## Crystals that contain indium: elastic constant C11, elastic constant C44, mean nearest-neighbour distance and elastic constant C12

All elastic constant C11, elastic constant C44, mean nearest-neighbour distance and elastic constant C12 values in the following table come from MACE-MPA-0 calculations in MACE. The table covers 12 crystals that contain indium. Calculations of this kind do not tell us whether all of these crystals can be made, and some of them exist only on paper.

| crystal | structure | C11 (GPa) | C44 (GPa) | mean nearest-neighbour distance (Å) | C12 (GPa) |
|---|---|---|---|---|---|
| Mn6InGeC2 | P4/mmm | 252 | 70 | 2.11 | 79.21 |
| InFeO3 | R32 | 271 | 64 | 2.08 | 144.52 |
| YScIn2O6 | R3 | 257 | 61 | 2.14 | 130.76 |
| MgIn2SnO6 | P-6m2 | 195 | 55 | 2.07 | 171.94 |
| InCuAgPd | F-43m | 103 | 54 | 2.78 | 107.49 |
| Ga4InP5 | R3m | 131 | 35 | 2.40 | 49.50 |
| InCu9SnSb | P4mm | 145 | 33 | 2.73 | 87.86 |
| In4As3N | P-43m | 78 | 23 | 2.40 | 51.34 |
| InCd2Pd | F-43m | 57 | 22 | 2.96 | 75.18 |
| Al2In2Sb2PN | P3m1 | 86 | 19 | 2.35 | 48.33 |
| Eu3In4Pd4 | I-43m | 76 | 18 | 2.81 | 56.26 |
| Cs2InAuI6 | P4/mmm | 39 | 6 | 3.20 | 13.73 |

No crystal in the table has a mean nearest-neighbour distance above that of Cs2InAuI6 (3.20 Å) or below that of MgIn2SnO6 (2.07 Å). In most cases, the crystals whose mean nearest-neighbour distance is larger are those whose elastic constant C11 is lower. There are exceptions, such as InCu9SnSb and Al2In2Sb2PN: InCu9SnSb has the larger mean nearest-neighbour distance (2.73 Å against 2.35 Å), yet its elastic constant C11 is higher (145 GPa against 86 GPa).